The table lists the formation energy, density, density of states near the Fermi level and lattice parameter a of 9 crystals of space group P312. All values come from calculations with LDA in VASP.

| crystal | formation energy (eV/atom) | density (g/cm³) | DOS within 0.2 eV of the Fermi level (states/eV per atom) | a (Å) |
|---|---|---|---|---|
| Ta6CN2 | −1.031 | 15.898 | 0.3 | 5.2731 |
| Nb6CN2 | −0.960 | 8.259 | 0.3 | 5.3057 |
| SrNbBiS6 | −0.832 | 4.590 | 0.4 | 6.8964 |
| V6CN2 | −1.033 | 6.295 | 0.5 | 4.8626 |
| V6PN2 | −0.876 | 5.964 | 0.7 | 5.1044 |
| V6AsN2 | −0.699 | 6.402 | 0.8 | 5.2231 |
| V6SbN2 | −0.448 | 6.589 | 0.8 | 5.4486 |
| V6BiN2 | −0.328 | 7.640 | 0.9 | 5.5190 |
| Ru6CN2 | 0.220 | 10.845 | 0.9 | 4.8325 |

Knowing the density of states near the Fermi level of a crystal here says little about its lattice parameter a.